Calculated Fermi velocity and density of states near the Fermi level of crystals of two elements

The table below lists the Fermi velocity and density of states near the Fermi level of 8 crystals of two elements, calculated with PBE in Elk. Before these calculations, the structures had been relaxed with a different method, LDA. The formula alone determines the mean atomic mass, so that column is not a result of the calculations.

| crystal | mean atomic mass (u) | mean Fermi velocity (×10⁵ m/s) | DOS within 0.2 eV of the Fermi level (states/eV per atom) |
|---|---|---|---|
| MgIn3 (Cu3Au type) | 92 | 13.132 | 0.4 |
| ZrN (rock salt) | 53 | 10.741 | 0.3 |
| CoSi2 (fluorite) | 38 | 7.629 | 0.3 |
| HfB (rock salt) | 95 | 7.031 | 0.5 |
| HfRu (CsCl type) | 140 | 7.016 | 0.2 |
| HfP (NiAs type) | 105 | 5.069 | 0.5 |
| ZrSi (Cmmm) | 60 | 4.920 | 0.4 |
| ZrSi (rock salt) | 60 | 4.575 | 0.2 |

Compare the mean atomic mass and Fermi velocity columns: no clear pattern links them. Among these crystals, ZrSi (rock salt) has the lowest Fermi velocity (4.575 ×10⁵ m/s) and MgIn3 the highest (13.132 ×10⁵ m/s).